## Band gap and maximum zone-centre phonon frequency without LO shift for a set of crystals that contain aluminium

This table summarizes calculated values of band gap and maximum zone-centre phonon frequency without LO shift for 11 crystals that contain aluminium. Each value comes from LDA, as implemented in CP2K.

| crystal | structure | band gap (eV) | max. phonon at Γ, no LO shift (cm⁻¹) |
|---|---|---|---|
| AlCuO2 | P6_3/mmc | 2.02 | 863.1 |
| AlGaInSb3 | P3m1 | 0.00 | 320.7 |
| Al3Cd5 | F222 | 0.00 | 236.9 |
| GaAl3As4 | P-4m2 | 1.48 | 394.6 |
| AlIn3As4 | P-43m | 0.21 | 332.5 |
| AlBN2 | P-4m2 | 3.01 | 961.7 |
| Al3In | I4/mmm | 0.00 | 250.2 |
| AlGaS3 | R32 | 1.27 | 404.2 |
| AlCuSn | Fmmm | 0.00 | 220.3 |
| Al3Ni2Ag | P2/m | 0.00 | 361.2 |
| GaAlSb2 | P-4m2 | 0.45 | 333.9 |

The maximum zone-centre phonon frequency without LO shift ranges from 220.3 cm⁻¹ for AlCuSn to 961.7 cm⁻¹ for AlBN2. Crystals with a larger band gap tend to have a higher maximum zone-centre phonon frequency without LO shift as well. Among the departures from this tendency is AlIn3As4. Its band gap of 0.21 eV exceeds the 0.00 eV of Al3Ni2Ag, whereas its maximum zone-centre phonon frequency without LO shift (332.5 cm⁻¹) is lower than the 361.2 cm⁻¹ found for Al3Ni2Ag.